## Computed band gaps for a set of crystals that contain oxygen

Listed in the table are the band gaps of 12 crystals that contain oxygen, computed with RPBE using the GPAW code. Keep in mind that a different method, PBE, was used to relax the crystal structures before these calculations were done. The mean atomic mass was not obtained from the calculations but simply worked out from each formula.

| crystal | structure | mean atomic mass (u) | band gap (eV) |
|---|---|---|---|
| Ba2TaBiO6 | P4/mmm | 76.06 | 0.00 |
| HfTiGe2O6 | Pmm2 | 46.76 | 1.65 |
| YNbO4 | Pmc2_1 | 40.97 | 2.91 |
| Li2TaPO6 | R3 | 32.18 | 3.42 |
| TeO3 | Pnma | 43.90 | 1.06 |
| ReWO6 | P4/mmm | 58.26 | 0.00 |
| Ba2SrHf3O9 | P4/mmm | 69.45 | 3.68 |
| ZrAl2PbO6 | R32 | 44.84 | 2.18 |
| TaNbO5 | I4mm | 50.55 | 1.12 |
| Y2TiAlO6 | P4/mmm | 34.87 | 0.00 |
| LuScO3 | P2/m | 53.58 | 3.66 |
| ZrTi3O8 | P3m1 | 30.23 | 3.45 |

There is no obvious tendency connecting band gap and mean atomic mass in this table, so one cannot be used to guess the other.